## Crystals that contain oxygen: band gap and static permittivity

For 10 crystals that contain oxygen, the band gap and static permittivity given here were calculated with r2SCAN, using the unnamed code.

```
crystal    structure  band gap (eV)  static relative permittivity
Zr3HfO8        P-42m            4.7                         64.41
La2MgTiO6        R-3            3.7                         44.91
CeO2        I4_1/amd            2.0                         21.83
YInCO         P6_3mc            1.4                         19.96
ScInO3            Cm            3.1                         17.18
ThSiO4      I4_1/amd            5.6                         12.50
Y2ScAu3O6       C2/m            2.8                         12.22
ScAgO2      P6_3/mmc            2.6                         12.19
CaMgSi2O6       C2/c            6.0                          8.06
Si3SnO8           C2            4.3                          4.57
```

CaMgSi2O6 shows the largest band gap in the table (6.0 eV), while the smallest belongs to YInCO (1.4 eV). For the crystals listed, the static permittivity and the band gap appear to be unrelated in any clear way.